vdW-DF-C09 calculations in SIESTA gave the volume per atom and lattice parameter c listed here for 10 crystals of space group Pmm2 that contain nickel. The mean atomic mass was not calculated but followed from the formula.

| crystal | volume per atom (Å³) | c (Å) | mean atomic mass (u) |
|---|---|---|---|
| In2NiCuAg4 | 16.50 | 5.09 | 97.92 |
| Nb3AlNiMo3 | 15.53 | 4.98 | 81.53 |
| Zn3Ni3Ge2 | 12.77 | 4.49 | 64.68 |
| Co2NiAg | 12.15 | 4.49 | 71.11 |
| FeCoNiPt | 11.98 | 5.26 | 92.14 |
| Co2NiPd | 11.65 | 4.39 | 70.74 |
| Co2NiIr | 11.54 | 4.37 | 92.19 |
| Co2NiRh | 11.43 | 4.37 | 69.87 |
| TiAlNi6 | 11.22 | 4.38 | 53.38 |
| Co2NiCu | 10.67 | 4.26 | 60.03 |

On the whole, a larger volume per atom went with a larger lattice parameter c in this table. The comparison of Nb3AlNiMo3 with FeCoNiPt ran the other way. With 15.53 Å³ against 11.98 Å³, Nb3AlNiMo3 had the larger volume per atom, yet its lattice parameter c of 4.98 Å was smaller than the 5.26 Å of FeCoNiPt. The largest lattice parameter c was found for FeCoNiPt, at 5.26 Å. The smallest lattice parameter c was that of Co2NiCu, at 4.26 Å.